## Computed maximum shift of a host atom, defect formation energy, outward shift of the neighbours and density of states near the Fermi level for point defects in crystals that contain silicon

The table lists the maximum shift of a host atom, defect formation energy, outward shift of the neighbours and density of states near the Fermi level of 7 point defects in crystals that contain silicon, calculated with PBE in GPAW 26.7.0.

```
crystal   crystal structure                                                                     defect  max. shift of a host atom (Å)  defect formation energy (eV)  mean outward shift of neighbours (Å)  DOS within 0.4 eV of the Fermi level (states/eV per atom)
Si2GeC                  R3m                           C-on-Ge antisite (site 1 of 2), cell of 32 atoms                            0.9                        −1.382                                −0.389                                                        0.2
MoSiC2                P-4m2  C-on-Si antisite, +1% biaxial strain in the (001) plane, cell of 32 atoms                            0.3                         2.419                                −0.317                                                        0.5
HgSiSeC                   –                                 Si-on-Se antisite, sheet, cell of 36 atoms                            0.2                         0.559                                −0.205                                                        0.3
SiGe7                    Cm                                 Ge vacancy (site 5 of 7), cell of 31 atoms                            0.4                         2.156                                −0.142                                                        0.1
SiGe                   P3m1                         Si-on-Ge antisite (next to 4 Ge), cell of 54 atoms                            0.0                        −0.024                                −0.040                                                        0.0
CaZn2Si2               Imm2                                 Si vacancy (4-fold site), cell of 24 atoms                            0.1                         0.543                                 0.009                                                        0.3
WSiC2                P6_3mc                  Si-on-C antisite (next to 3 Si and 1 W), cell of 32 atoms                            0.6                         2.444                                 0.301                                                        0.4
```

Where the density of states near the Fermi level was higher, the defect formation energy was usually higher too. Against this, the Si vacancy in CaZn2Si2 had a higher density of states near the Fermi level than the Ge vacancy in SiGe7 (0.3 states/eV per atom and 0.1 states/eV per atom), while its defect formation energy was lower (0.543 eV and 2.156 eV). The mean density of states near the Fermi level was 0.1 states/eV per atom for the 3 crystals that contain germanium and 0.4 states/eV per atom for all other entries.